This table covers 11 crystals of space group Immm that contain silicon. For each, it gives the lattice parameter b, volume per atom and formation energy. We calculated them with LDA in SIESTA.

```json
[
  {"crystal": "SiGeSn2O8", "b (Å)": 6.3271, "volume per atom (Å³)": 10.298, "formation energy (eV/atom)": -2.13},
  {"crystal": "Co2NiSi6", "b (Å)": 5.2981, "volume per atom (Å³)": 12.375, "formation energy (eV/atom)": -0.59},
  {"crystal": "Co2Ni3Si10", "b (Å)": 5.3127, "volume per atom (Å³)": 12.490, "formation energy (eV/atom)": -0.55},
  {"crystal": "CoNi2Si6", "b (Å)": 5.3082, "volume per atom (Å³)": 12.523, "formation energy (eV/atom)": -0.54},
  {"crystal": "Co2RuSi6", "b (Å)": 5.5587, "volume per atom (Å³)": 13.094, "formation energy (eV/atom)": -0.49},
  {"crystal": "Co2PtSi6", "b (Å)": 5.5744, "volume per atom (Å³)": 13.387, "formation energy (eV/atom)": -0.58},
  {"crystal": "Ni3Ru2Si10", "b (Å)": 5.5377, "volume per atom (Å³)": 13.519, "formation energy (eV/atom)": -0.44},
  {"crystal": "CoIr2Si6", "b (Å)": 5.7185, "volume per atom (Å³)": 14.145, "formation energy (eV/atom)": -0.54},
  {"crystal": "NiIr2Si6", "b (Å)": 5.5802, "volume per atom (Å³)": 14.339, "formation energy (eV/atom)": -0.54},
  {"crystal": "Hf2AlSi2", "b (Å)": 5.5168, "volume per atom (Å³)": 16.002, "formation energy (eV/atom)": -0.72},
  {"crystal": "Zr2AlSi2", "b (Å)": 5.5648, "volume per atom (Å³)": 16.574, "formation energy (eV/atom)": -0.84}
]
```

Knowing the lattice parameter b of a crystal here says little about its volume per atom. Among these crystals, 5 contain nickel. Their mean lattice parameter b is 5.4074 Å. For the rest it is 5.7100 Å. Co2PtSi6 and Zr2AlSi2 have nearly the same lattice parameter b, 5.5744 Å and 5.5648 Å. Their volume per atom differs clearly: 13.387 Å³ against 16.574 Å³. In this table, the lattice parameter b of SiGeSn2O8 is the largest, at 6.3271 Å. That of Co2NiSi6 is the smallest, at 5.2981 Å.